Below are calculated values of volume per atom, formation energy and density for 14 crystals of space group Pmm2. The calculations used PET-OMat-S in UPET 0.3.1.

| crystal | volume per atom (Å³) | formation energy (eV/atom) | density (g/cm³) |
|---|---|---|---|
| RhRu3 | 13.8 | 0.01 | 12.194 |
| MgZnCd2Te4 | 34.1 | −0.56 | 5.022 |
| Ni3Cu2AgSn2 | 14.4 | −0.03 | 9.355 |
| Mg2Zn2SeS3 | 22.5 | −1.07 | 3.271 |
| Hf3Ti2Ta3Si8 | 16.4 | −0.39 | 8.874 |
| Al2In2SbAs2P | 27.1 | −0.28 | 4.490 |
| Ta2V3Mo3 | 15.5 | −0.06 | 10.736 |
| Ge5Sn3 | 28.5 | 0.05 | 5.237 |
| Sr2VInS6 | 25.2 | −1.14 | 3.514 |
| RhIr | 14.3 | −0.03 | 17.193 |
| TiMnZnPb | 17.9 | 0.16 | 8.714 |
| CoNi6Pt | 11.5 | −0.01 | 10.941 |
| YAlAsP | 27.1 | −0.69 | 3.400 |
| Nb3Cr3Ga2 | 15.1 | 0.01 | 7.904 |

Of all entries, MgZnCd2Te4 shows the largest volume per atom (34.1 Å³). The smallest volume per atom belongs to CoNi6Pt (11.5 Å³). The volume per atom tends to fall as the density rises. Some crystals do not follow this. Compare MgZnCd2Te4 with Mg2Zn2SeS3. The density of MgZnCd2Te4 is higher, at 5.022 g/cm³ versus 3.271 g/cm³. Its volume per atom, at 34.1 Å³ versus 22.5 Å³, is larger all the same. MgZnCd2Te4 is the denser of the two, even with the larger volume per atom. On average its atoms weigh 103.1 u, while those of Mg2Zn2SeS3 weigh 44.3 u. As density is mean atomic mass divided by volume per atom, the mass difference decides it. Likewise, Ge5Sn3 has a higher density than Sr2VInS6, at 5.237 g/cm³ compared with 3.514 g/cm³. Its volume per atom of 28.5 Å³ is nevertheless larger than the 25.2 Å³ of Sr2VInS6. Density is mean atomic mass over volume per atom. For Ge5Sn3, the larger volume per atom is outweighed by heavier atoms. Their mean mass is 89.9 u, against 53.3 u for Sr2VInS6. This makes Ge5Sn3 the denser crystal.

Calculations of this kind do not show whether all of these crystals can be made. Some exist only on paper.